Calculated volume per atom, Fermi velocity and density of states near the Fermi level for 9 crystals of space group P3m1 (LDA, Quantum ESPRESSO). Mean atomic mass comes straight from the formula, not from the calculations.

```
crystal   mean atomic mass (u)  volume per atom (Å³)  mean Fermi velocity (×10⁵ m/s)  DOS within 0.2 eV of the Fermi level (states/eV per atom)
MnFeCo                   56.57                  9.74                           2.983                                                      1.351
CuAgIrRu                116.18                 13.63                           4.739                                                      0.740
AgIrRuMo                124.28                 14.46                           4.886                                                      0.735
NbCrC                    52.30                 11.44                           3.861                                                      0.464
TiTeSe                   84.81                 22.40                           3.951                                                      0.418
TaNbN                    95.95                 13.08                           6.473                                                      0.374
HfMoCN                   75.11                 10.73                           3.678                                                      0.338
WSiC2                    58.99                 11.33                           4.638                                                      0.264
GePbC2                   75.96                 14.26                           5.311                                                      0.243
```

- The mean atomic mass broadly follows the volume per atom: a larger volume per atom usually comes with a higher mean atomic mass.
- The trend fails for NbCrC and HfMoCN. Although the volume per atom of NbCrC is larger (11.44 Å³, against 10.73 Å³), its mean atomic mass is lower, at 52.30 u against 75.11 u.
- TiTeSe has the largest volume per atom, at 22.40 Å³. MnFeCo has the smallest, at 9.74 Å³.